# Crystals of two elements: density and volume per atom

Below are the calculated density and volume per atom of 10 crystals of two elements. The calculations used WC as implemented in SIESTA. The mean atomic mass in the table comes from the formula of each crystal rather than from the calculations.

```json
[
  {"crystal": "Au2Pb (I4_1/amd)", "density (g/cm³)": 15.6, "volume per atom (Å³)": 21.4, "mean atomic mass (u)": 200.38},
  {"crystal": "Hf6O (P-31m)", "density (g/cm³)": 13.6, "volume per atom (Å³)": 19.0, "mean atomic mass (u)": 155.28},
  {"crystal": "Nb3Ag (Cmmm)", "density (g/cm³)": 9.2, "volume per atom (Å³)": 17.4, "mean atomic mass (u)": 96.65},
  {"crystal": "NaCd (Pmmn)", "density (g/cm³)": 4.7, "volume per atom (Å³)": 23.9, "mean atomic mass (u)": 67.70},
  {"crystal": "ZnCu (CsCl type)", "density (g/cm³)": 8.7, "volume per atom (Å³)": 12.2, "mean atomic mass (u)": 64.46},
  {"crystal": "AlCu3 (I4/mmm)", "density (g/cm³)": 7.6, "volume per atom (Å³)": 11.9, "mean atomic mass (u)": 54.41},
  {"crystal": "NbN (WC type)", "density (g/cm³)": 8.2, "volume per atom (Å³)": 10.8, "mean atomic mass (u)": 53.46},
  {"crystal": "SnO2 (P4_2/nmc)", "density (g/cm³)": 7.2, "volume per atom (Å³)": 11.6, "mean atomic mass (u)": 50.24},
  {"crystal": "TiSi2 (I4/mmm)", "density (g/cm³)": 4.1, "volume per atom (Å³)": 14.1, "mean atomic mass (u)": 34.68},
  {"crystal": "AlN (WC type)", "density (g/cm³)": 3.8, "volume per atom (Å³)": 9.0, "mean atomic mass (u)": 20.49}
]
```

Among these crystals, NaCd has the largest volume per atom, 23.9 Å³, and AlN has the smallest, 9.0 Å³. As a rule, though not without exceptions, the volume per atom is larger for crystals whose mean atomic mass is higher. The comparison of Hf6O with NaCd runs against the tendency: the mean atomic mass of Hf6O is higher (155.28 u against 67.70 u), whereas its volume per atom is smaller (19.0 Å³ against 23.9 Å³). Here, too, the tendency does not hold. For AlCu3, the mean atomic mass is higher than for TiSi2 (54.41 u and 34.68 u), whereas the volume per atom is smaller (11.9 Å³ and 14.1 Å³).